Calculated band gap, electron affinity and surface energy of films with (0001) faces

The following data cover 7 films with (0001) faces. Their band gap, electron affinity and surface energy were calculated with PBEsol, using Quantum ESPRESSO.

```
crystal        crystal structure    film  band gap (eV)  electron affinity (eV)  surface energy (J/m²)
Sc2O3(0001)                 R-3c   4.7 Å          2.492                     1.5                   1.57
In2O3(0001)                 R-3c  14.6 Å          1.208                     5.2                   1.19
Ga2O3(0001)                 R-3c  13.5 Å          2.812                     4.1                   1.10
GaP(0001)                   R-3m   6.4 Å          1.905                     3.0                   0.99
Li2MgPb(0001)           P6_3/mmc   4.3 Å          0.249                     2.6                   0.42
Ba3GaN3(0001)             P6_3/m  11.4 Å          0.627                     2.3                   0.41
Rb3Sb(0001)             P6_3/mmc  11.1 Å          0.286                     1.8                   0.17
```

At 2.812 eV, the band gap of Ga2O3(0001) is the largest in the table. The band gap of Li2MgPb(0001), at 0.249 eV, is the smallest. Where the band gap is larger, the surface energy is generally higher too. Compare Ga2O3(0001) with Sc2O3(0001): the band gap is 2.812 eV for Ga2O3(0001) and 2.492 eV for Sc2O3(0001), so larger for Ga2O3(0001), whereas the surface energy of Ga2O3(0001), 1.10 J/m², is lower than that of Sc2O3(0001), 1.57 J/m².